Runs with LDA in GPAW give the minimum direct gaps of 15 crystals that contain hafnium shown below. The geometries are those relaxed beforehand with PBEsol. The calculations do not produce the mean atomic mass. The formula determines it.

```
crystal             minimum direct gap (eV)  mean atomic mass (u)
BaCaHf2O6 (P4/mmm)                     3.77                  63.0
BaCaHf2O6 (Pm)                         3.69                  63.0
KLaHf2O6 (Pmm2)                        3.63                  63.1
CaHfSnPbO6 (F-43m)                     3.27                  64.0
HfTiO4 (Pmc2_1)                        3.04                  48.4
HfZn2SnO6 (R3)                         2.66                  52.4
Hf3TiO8 (Immm)                         2.56                  59.3
Sr2HfTiO6 (P4/mmm)                     2.49                  49.8
Ba2HfTiO6 (Fm-3m)                      2.37                  59.7
HfTiO4 (Cmmm)                          2.07                  48.4
Hf2SN2 (P-3m1)                         1.85                  83.4
Ce2HfO6 (P-3m1)                        1.70                  61.6
Zr3HfS8 (Pm)                           0.96                  59.1
Zr3HfSe8 (Pm)                          0.48                  90.3
HfSnS4 (Imma)                          0.23                  70.9
```

The minimum direct gap ranges from 0.23 eV for HfSnS4 to 3.77 eV for BaCaHf2O6 (P4/mmm). The minimum direct gap and the mean atomic mass show no clear relation here.